For 10 sheets that contain germanium, the table gives the layer spacing, mean nearest-neighbour distance and minimum direct gap. These are calculated values, obtained with PBE+D3(BJ) in the unnamed plane-wave code.

| crystal | form | layer spacing (Å) | mean nearest-neighbour distance (Å) | minimum direct gap (eV) |
|---|---|---|---|---|
| GeSn2Se5S | 2 layers | 5.951 | 2.60 | 0.3 |
| GeSn2Se6 | 3 layers | 6.028 | 2.62 | 0.5 |
| SiGeP2 | 2 layers | 6.034 | 2.30 | 0.7 |
| GeP | 3 layers | 5.970 | 2.36 | 0.8 |
| ZrGeTe4 | 2 layers | 7.858 | 2.74 | 0.5 |
| GeSnSe3S | 4 layers | 5.882 | 2.54 | 0.3 |
| SiGe5AsP5 | 2 layers | 6.220 | 2.34 | 1.0 |
| GeSnSe2S2 | 2 layers | 5.868 | 2.52 | 0.3 |
| GeAsSe | 2 layers | 5.819 | 2.41 | 1.7 |
| Ge2SnSe3S3 | 2 layers | 5.899 | 2.51 | 0.6 |

The layer spacing is largest for ZrGeTe4, with 7.858 Å, and smallest for GeAsSe, with 5.819 Å. We see no clear trend linking the layer spacing to the minimum direct gap in this set. The 6 crystals that contain selenium have a mean layer spacing of 5.908 Å, and the others one of 6.521 Å.